**Computed minimum direct gaps of selected crystals of three elements**

The table lists the minimum direct gaps of 9 crystals of three elements, calculated with PBE0@PBE in GPAW 26.7.0. Geometries were taken from a prior relaxation with PBEsol. The mean atomic mass follows from the formula alone and was not calculated.

| crystal | mean atomic mass (u) | minimum direct gap (eV) |
|---|---|---|
| LiNO3 (R-3c) | 14 | 6.402 |
| MgCO3 (R-3c) | 17 | 8.464 |
| MgSiO3 (C2/m) | 20 | 7.329 |
| ZrSiO4 (I-4m2) | 31 | 6.012 |
| Al2AsN (Cm) | 36 | 3.187 |
| LiBiO3 (R3c) | 53 | 2.641 |
| NaTlO2 (R-3m) | 65 | 2.540 |
| Mg3CdTe4 (Cm) | 87 | 3.292 |
| Zn3CdTe4 (P3m1) | 102 | 2.514 |

A larger minimum direct gap generally goes with a lower mean atomic mass in this set. Comparing Mg3CdTe4 with LiBiO3 gives a counterexample. The minimum direct gap of Mg3CdTe4 (3.292 eV) exceeds that of LiBiO3 (2.641 eV), while the mean atomic mass of Mg3CdTe4 (87 u) is higher than that of LiBiO3 (53 u). Among the entries, the largest minimum direct gap belongs to MgCO3, at 8.464 eV, and the smallest to Zn3CdTe4, at 2.514 eV. For NaTlO2 and Zn3CdTe4, the minimum direct gap is almost the same (2.540 eV versus 2.514 eV), whereas the mean atomic mass differs distinctly (65 u versus 102 u). The 6 crystals that contain oxygen have a mean minimum direct gap of 5.565 eV, the others one of 2.998 eV.